This page gives calculated bulk modulus, longitudinal speed of sound and mean nearest-neighbour distance for 12 crystals of three elements. The calculations were done in UPET at the PET-OMat-S level.

| crystal | structure | bulk modulus (GPa) | longitudinal speed of sound (km/s) | mean nearest-neighbour distance (Å) |
|---|---|---|---|---|
| Hf5CN4 | R-3m | 249 | 5.8 | 2.267 |
| CuIrMo2 | Pmm2 | 240 | 5.3 | 2.705 |
| Co3Cu3Pt2 | P4mm | 172 | 4.6 | 2.549 |
| TiTaSi | P3_212 | 165 | 5.6 | 2.737 |
| HfSiC2 | R3m | 159 | 5.7 | 1.982 |
| Ni2SiGe | P2_1/m | 146 | 5.6 | 2.317 |
| Pt4Se3S | P-1 | 123 | 4.0 | 2.392 |
| ThPtSn | half-Heusler | 111 | 3.8 | 2.951 |
| MnFe2Ni3 | Pmma | 109 | 4.9 | 2.514 |
| Al2PdGe2 | P-3m1 | 77 | 3.9 | 2.652 |
| In3NiAg | P3m1 | 68 | 3.5 | 2.736 |
| Hg2TeSe | R3m | 36 | 2.7 | 2.757 |

The largest mean nearest-neighbour distance in the table belongs to ThPtSn (2.951 Å), the smallest mean nearest-neighbour distance to HfSiC2 (1.982 Å). On the whole, the mean nearest-neighbour distance and the longitudinal speed of sound move in opposite directions: a larger mean nearest-neighbour distance tends to come with a lower longitudinal speed of sound. TiTaSi and Pt4Se3S go the other way. Although the mean nearest-neighbour distance of TiTaSi (2.737 Å) is larger than that of Pt4Se3S (2.392 Å), the longitudinal speed of sound of TiTaSi (5.6 km/s) is higher than that of Pt4Se3S (4.0 km/s). TiTaSi and Hg2TeSe have nearly the same mean nearest-neighbour distance (2.737 Å and 2.757 Å), but clearly different longitudinal speeds of sound (5.6 km/s and 2.7 km/s).